**Crystals of space group Cc that contain nitrogen: lattice parameter c, band gap and formation energy**

Calculations with LDA in CP2K provided the lattice parameter c, band gap and formation energy of the 6 crystals of space group Cc that contain nitrogen in the table.

| crystal | c (Å) | band gap (eV) | formation energy (eV/atom) |
|---|---|---|---|
| Ca2MgN2 | 6.26 | 1.0 | −0.96 |
| Si3Sn3N8 | 5.94 | 1.9 | −0.67 |
| Si3GeSn2N8 | 5.90 | 2.5 | −0.79 |
| Si3Ge3N8 | 5.72 | 3.9 | −0.97 |
| Si5GeN8 | 5.64 | 4.5 | −1.32 |
| TiGeN2O | 5.18 | 2.6 | −1.47 |

For most pairs of crystals in the table, the one with the larger lattice parameter c also has the higher formation energy. An exception is Ca2MgN2: its lattice parameter c is larger than that of Si3Sn3N8 (6.26 Å against 5.94 Å), yet its formation energy is lower (−0.96 eV/atom against −0.67 eV/atom). With −0.67 eV/atom, the formation energy of Si3Sn3N8 is the highest in the set. With −1.47 eV/atom, that of TiGeN2O is the lowest.